Computed surface energy and mean nearest-neighbour distance for a set of films that contain zirconium

I calculated the surface energy and mean nearest-neighbour distance of 10 films that contain zirconium with SevenNet-0, using SevenNet, and the values are collected below.

| crystal | crystal structure | film | surface energy (J/m²) | mean nearest-neighbour distance (Å) |
|---|---|---|---|---|
| Zr2CN(100) | P4/nmm | 4.9 Å | 2.73 | 2.27 |
| ZrHf2C3(10-10) | P-3m1 | 11.3 Å | 3.61 | 2.25 |
| ZrHfCN(110) | P4/mmm | 4.6 Å | 1.35 | 2.17 |
| ZrHf3Ti2N6(100) | C2/m | 14.1 Å | 2.38 | 2.16 |
| ZrTa2C3(010) | Immm | 4.6 Å | 1.43 | 2.14 |
| ZrTaC2(10-10) | R-3m | 5.6 Å | 3.37 | 2.13 |
| ZrO2(100) | Pca2_1 | 7.9 Å | 1.00 | 2.04 |
| ZrHf2TiO8(010) | Cmm2 | 6.8 Å | 0.64 | 1.96 |
| ZrGe2O6(10-11) | P-31m | 12.4 Å | 0.96 | 1.89 |
| ZrGeO4(101) | I4_1/a | 4.4 Å | 0.86 | 1.82 |

Crystals with a larger mean nearest-neighbour distance mostly have a higher surface energy as well. An exception to this tendency: ZrHfCN(110) has a mean nearest-neighbour distance of 2.17 Å, above the 2.13 Å of ZrTaC2(10-10), but its surface energy (1.35 J/m²) is lower than that of ZrTaC2(10-10) (3.37 J/m²). With a mean nearest-neighbour distance of 2.14 Å for ZrTa2C3(010) and 2.13 Å for ZrTaC2(10-10), the two are close, yet the surface energy differs clearly: 1.43 J/m² against 3.37 J/m². Zr2CN(100) has the largest mean nearest-neighbour distance in the table (2.27 Å), and ZrGeO4(101) has the smallest mean nearest-neighbour distance (1.82 Å).